This table holds the maximum atomic spin moments of 10 crystals of space group Cm. The numbers come from r2SCAN calculations run in the unnamed plane-wave code. The column with mean atomic mass is not a result of the calculations. It follows directly from the formula.

\begin{tabular}{lrr}
\hline
crystal & mean atomic mass (u) & max. spin moment of an atom (μB) \\
\hline
Ni2Pt3Ir5 & 166 & 0.948 \\
TiNb2MoO8 & 38 & 1.318 \\
TiNb2VO8 & 34 & 1.494 \\
Al2CoPd6 & 83 & 2.117 \\
Co3Rh2Ir & 96 & 2.164 \\
MgCoHg2O4 & 69 & 2.419 \\
Li4Co3OF8 & 23 & 2.622 \\
FeCoNi4Pt3 & 104 & 3.273 \\
Zn5FeO6 & 40 & 3.337 \\
CrPd3Pt & 113 & 3.418 \\
\hline
\end{tabular}

In this table, mean atomic mass and maximum atomic spin moment show no clear relation.